This table holds the calculated bulk modulus and elastic constant C13 of 7 crystals that contain arsenic. The calculations were done in the unnamed code at the PBE level. The mean atomic mass is taken from the formula of each crystal rather than from the calculations.

```
crystal        structure  bulk modulus (GPa)  mean atomic mass (u)  C13 (GPa)
In4SbAs3            P3m1               44.44                   101         24
Ga7Sb3As4             R3               51.52                    82         24
Ga7Sb3AsP3            R3               58.52                    73         26
In4SbAsP2            R3m               48.70                    90         27
Al4In4SbAs3P4        R3m               60.34                    65         31
GaBSbAs             P3m1               68.88                    69         34
In3AsN2            I-4m2               86.15                    75         74
```

The bulk modulus is highest for In3AsN2 (86.15 GPa) and lowest for In4SbAs3 (44.44 GPa). On the whole, a higher bulk modulus tends to come with a higher elastic constant C13. Ga7Sb3As4 and In4SbAsP2 go against this tendency. With a bulk modulus of 51.52 GPa, Ga7Sb3As4 is above In4SbAsP2 (48.70 GPa), while the elastic constant C13 of Ga7Sb3As4, 24 GPa, is lower than that of In4SbAsP2, 27 GPa.